## Band gap, electron affinity and ionisation energy of films that contain lithium

This memo reports band gap, electron affinity and ionisation energy for 7 films that contain lithium. All values come from HSE06 calculations in VASP 6.6.1. The structures are relaxed with PBE first and then used as they are.

| crystal | crystal structure | film | band gap (eV) | electron affinity (eV) | ionisation energy (eV) |
|---|---|---|---|---|---|
| Li4SeS(11-20) | R-3m | 4.2 Å | 4.10 | 1.735 | 5.8 |
| LiAlO2(11-20) | R-3m | 12.7 Å | 5.10 | 1.936 | 7.0 |
| Li3Bi(0001) | P6_3/mmc | 8.5 Å | 1.43 | 1.945 | 3.4 |
| Li2Zn2AsP(11-20) | R3m | 4.1 Å | 2.27 | 2.318 | 4.6 |
| Li4AgCl5(100) | I4/mmm | 7.5 Å | 4.61 | 2.702 | 7.3 |
| Li2PdH4(101) | I4/mmm | 3.7 Å | 3.50 | 2.738 | 6.2 |
| Li3PSe4(100) | I-42m | 8.9 Å | 2.13 | 3.918 | 6.0 |

Li4AgCl5(100) has the highest ionisation energy in the table, at 7.3 eV, and Li3Bi(0001) the lowest, at 3.4 eV. Crystals with a larger band gap mostly have a higher ionisation energy as well. One exception is Li4SeS(11-20) compared with Li2PdH4(101). Its band gap is larger (4.10 eV against 3.50 eV), while its ionisation energy is lower (5.8 eV against 6.2 eV).